In this section we turn to 13 crystals of space group P4/nmm, whose density of states near the Fermi level and lattice parameter a were calculated with SCAN using VASP and are set out in the table below.

\begin{tabular}{lrr}
\hline
crystal & DOS within 0.2 eV of the Fermi level (states/eV per atom) & a (Å) \\
\hline
RuW & 1.001 & 2.69 \\
TiSi & 0.968 & 2.73 \\
TiAl & 0.922 & 2.81 \\
AgPt & 0.811 & 2.76 \\
TiPdGe & 0.729 & 3.77 \\
TiVC & 0.719 & 3.08 \\
TiTaSi & 0.533 & 3.71 \\
TiAu & 0.504 & 3.33 \\
TaNi & 0.502 & 3.12 \\
TiVN & 0.447 & 3.03 \\
ZrTaSi & 0.413 & 3.81 \\
HfTaSi & 0.387 & 3.78 \\
GaAu & 0.269 & 3.64 \\
\hline
\end{tabular}

Of the crystals listed, RuW has the highest density of states near the Fermi level, 1.001 states/eV per atom, and GaAu the lowest, at 0.269 states/eV per atom. The lattice parameter a and the density of states near the Fermi level tend to run in opposite directions: where the lattice parameter a is larger, the density of states near the Fermi level is mostly lower. Compare TiPdGe and TiVN. Although the lattice parameter a of TiPdGe is larger (3.77 Å against 3.03 Å), its density of states near the Fermi level (0.729 states/eV per atom) is higher than the 0.447 states/eV per atom of TiVN. Grouping the crystals shows a mean density of states near the Fermi level of 0.459 states/eV per atom for the 4 that contain tantalum, set against 0.708 states/eV per atom for all the others. The series TiTaSi 0.533 states/eV per atom, ZrTaSi 0.413 states/eV per atom, HfTaSi 0.387 states/eV per atom differs only in one element, taken from successively lower rows of the same group, and the density of states near the Fermi level drops at every step.